### Distance to the site's neighbours, change in volume per atom, density of states near the Fermi level and substitution energy in silicon-doped crystals

Calculations with r2SCAN, performed in the unnamed plane-wave code, provide the distance to the site's neighbours, change in volume per atom, density of states near the Fermi level and substitution energy of 9 silicon-doped crystals, which are shown in the table.

```
crystal  crystal structure                      defect  mean distance to neighbours (Å)  change in volume (%)  DOS within 0.4 eV of the Fermi level (states/eV per atom)  substitution energy (eV)
Th2Ga               I4/mcm  Si-doped, cell of 24 atoms                           3.1219                -0.197                                                      0.965                      -0.4
Al5Mo                 R-3c  Si-doped, cell of 48 atoms                           2.7588                -0.412                                                      0.268                       0.7
Pd                     fcc  Si-doped, cell of 27 atoms                           2.7096                -0.788                                                      1.437                      -2.0
AlAs             NiAs type  Si-doped, cell of 36 atoms                           2.6021                -0.172                                                      0.161                       1.2
TiAlCu2            Heusler  Si-doped, cell of 32 atoms                           2.5546                -0.598                                                      0.434                       0.6
FeNi3           Cu3Au type  Si-doped, cell of 32 atoms                           2.4894                 0.249                                                      0.664                      -0.5
InP              rock salt  Si-doped, cell of 32 atoms                           2.4874                -1.421                                                      0.441                       0.5
Al3Cu2               P-3m1  Si-doped, cell of 30 atoms                           2.4570                -0.261                                                      0.242                       1.1
Co2NiS4           I4_1/amd  Si-doped, cell of 28 atoms                           2.2864                 1.288                                                      0.527                      -0.3
```

The substitution energy and the density of states near the Fermi level tend to move in opposite directions: most crystals with a higher substitution energy have a lower density of states near the Fermi level. Not every pair follows this rule. With -0.4 eV against -0.5 eV, Si-doped Th2Ga has a higher substitution energy than Si-doped FeNi3, but its density of states near the Fermi level is higher: 0.965 states/eV per atom compared with 0.664 states/eV per atom. If the table is divided into the 4 crystals that contain aluminium and the others, the mean density of states near the Fermi level of the two groups is 0.276 states/eV per atom and 0.807 states/eV per atom respectively.

All defects considered here are neutral. Their energies are given for atoms exchanged with the pure elements.